Calculations with SevenNet-0 in SevenNet 0.13.0 were performed for 13 niobium vacancies, and the resulting maximum shift of a host atom, outward shift of the neighbours and defect formation energy are collected in the table below.

| crystal | crystal structure | defect | max. shift of a host atom (Å) | mean outward shift of neighbours (Å) | defect formation energy (eV) |
|---|---|---|---|---|---|
| Nb | bcc | Nb vacancy, cell of 31 atoms | 0.1 | -0.11 | 2.82 |
| NbMo2 | CdI2 type | Nb vacancy, cell of 26 atoms | 0.1 | -0.09 | 2.25 |
| Ta2Nb4AsP5 | Cm | Nb vacancy (site 4 of 4), cell of 35 atoms | 0.1 | -0.07 | 1.90 |
| TaNb2Al9 | Immm | Nb vacancy, cell of 35 atoms | 0.2 | -0.05 | 1.79 |
| NbH2 | fluorite | Nb vacancy, cell of 23 atoms | 0.0 | -0.05 | 1.33 |
| NbAl6W | P4/mmm | Nb vacancy, cell of 31 atoms | 0.2 | -0.04 | 1.81 |
| Nb3Os | Pm-3n | Nb vacancy, cell of 31 atoms | 0.2 | -0.03 | 2.60 |
| Ti2NbSi2 | P4/mbm | Nb vacancy, cell of 29 atoms | 0.1 | 0.01 | 2.31 |
| TaNbC2 | P4/mmm | Nb vacancy, cell of 31 atoms | 0.0 | 0.01 | 3.37 |
| Ta2NbC3 | P-3m1 | Nb vacancy, cell of 23 atoms | 0.1 | 0.04 | 3.20 |
| TaNbC | P2/m | Nb vacancy, cell of 23 atoms | 0.1 | 0.05 | 3.88 |
| Ta2Nb3N5 | P-6m2 | Nb vacancy (site 2 of 2), cell of 39 atoms | 0.2 | 0.05 | 1.69 |
| NbS2 | – | Nb vacancy, sheet, cell of 35 atoms | 0.1 | 0.09 | 1.37 |

The values of the maximum shift of a host atom and of the outward shift of the neighbours show no evident relation to each other in this table. The Nb vacancy in NbS2 is found to have the largest outward shift of the neighbours in the table (0.09 Å), while the Nb vacancy in Nb has the smallest (-0.11 Å). The mean outward shift of the neighbours is 0.03 Å among the 3 crystals that contain carbon and -0.03 Å among those that do not. The defects are neutral, and their energies refer to atoms exchanged with the pure elements.